A table of formation energy, maximum atomic spin moment and volume per atom for crystals that contain oxygen

Here we look at 14 crystals that contain oxygen. Their formation energy, maximum atomic spin moment and volume per atom, as listed below, are results of calculations with PBE+U, performed in VASP 6.6.1. The column of mean atomic masses requires no calculation of this kind, since it is determined by the formula alone.

```
crystal,structure,formation energy (eV/atom),max. spin moment of an atom (μB),volume per atom (Å³),mean atomic mass (u)
FeAg5O4,Aea2,-0.548,4.17,15.4,66
MnCu5O4,Aea2,-0.822,4.52,12.9,44
FeNi2Ag3O6,C2/m,-0.889,4.24,11.5,49
VCu4O4,P-1,-1.167,1.08,12.8,41
CrPdAsO4,C2/c,-1.416,3.72,17.0,42
VAgTe3O12,P2,-1.418,0.00,13.6,43
CaNi2Pb2O7,Cmc2_1,-1.597,1.75,12.7,57
RbNiSbO4,R-3,-1.704,1.79,17.7,47
Mn4NiO5,Amm2,-1.761,4.60,12.9,36
V2NiTe2O10,P-1,-1.858,1.79,12.3,38
LiNi2P2O8,P2_1/c,-2.188,1.74,10.8,24
Sr2CaCr6O12,P-6,-2.540,2.99,11.4,34
Li3CrB2O6,P2_1/c,-2.626,2.94,9.3,16
K2Ti4Mn2O13,C2/m,-2.851,3.07,12.9,28
```

Among these crystals, the formation energy is highest for FeAg5O4 and lowest for K2Ti4Mn2O13, with values of -0.548 eV/atom and -2.851 eV/atom respectively. In most cases, a crystal whose mean atomic mass is higher also has a formation energy that is higher. Not every crystal fits this picture. For RbNiSbO4 the mean atomic mass is 47 u, which is higher than the 41 u of VCu4O4, but for VCu4O4 the formation energy is -1.167 eV/atom, and that of RbNiSbO4, -1.704 eV/atom, is lower. It is useful to divide the table into two groups. For the 3 crystals that contain silver, the mean formation energy is -0.952 eV/atom. For the other crystals it is -1.866 eV/atom.